Calculated band gap and mean nearest-neighbour distance of crystals with the zinc-blende structure

The table lists the band gap and mean nearest-neighbour distance of 10 crystals with the zinc-blende structure, calculated with HSE06 in the unnamed code. Unlike the other columns, the mean atomic mass is fixed by the formula.

```
crystal,band gap (eV),mean atomic mass (u),mean nearest-neighbour distance (Å)
HgTe,0.0,164.1,2.84
CdTe,1.5,120.0,2.84
PbS,1.3,119.6,2.86
ZnTe,2.2,96.5,2.66
GeSn,0.0,95.7,2.65
GaP,2.3,50.3,2.37
GaN,3.0,41.9,1.95
ScN,3.6,29.5,2.11
MgS,4.5,28.2,2.45
AlN,4.6,20.5,1.89
```

Broadly, mean atomic mass and mean nearest-neighbour distance rise together, so a higher mean atomic mass usually means a larger mean nearest-neighbour distance. The trend fails for GaN against MgS. With the higher mean atomic mass (41.9 u against 28.2 u), GaN has the smaller mean nearest-neighbour distance (1.95 Å against 2.45 Å). Of all entries, PbS has the largest mean nearest-neighbour distance, at 2.86 Å, while AlN has the smallest, at 1.89 Å.